Below are the elastic constant C12, elastic constant C44 and lattice parameter c of 7 crystals of space group P4/nmm. Every value was computed with HSE06 using the unnamed plane-wave code.

| crystal | C12 (GPa) | C44 (GPa) | c (Å) |
|---|---|---|---|
| ScHfAl | 92 | 16.63 | 7.613 |
| ScHfSn | 89 | 40.08 | 7.796 |
| ZrNiGe2 | 59 | 96.62 | 8.763 |
| TaNbN | 176 | 97.45 | 7.945 |
| ZrCoGe2 | 94 | 109.60 | 8.855 |
| TaPd | 213 | 127.60 | 6.090 |
| TaCrN | 264 | 154.05 | 7.355 |

TaCrN has the highest elastic constant C44 in the table, at 154.05 GPa, while ScHfAl has the lowest elastic constant C44, at 16.63 GPa. Broadly speaking, crystals whose elastic constant C12 is higher mostly have a higher elastic constant C44 too. Comparing ScHfAl and ZrNiGe2 shows an exception. The elastic constant C12 is higher for ScHfAl (92 GPa) than for ZrNiGe2 (59 GPa). The elastic constant C44, however, is lower for ScHfAl (16.63 GPa) than for ZrNiGe2 (96.62 GPa).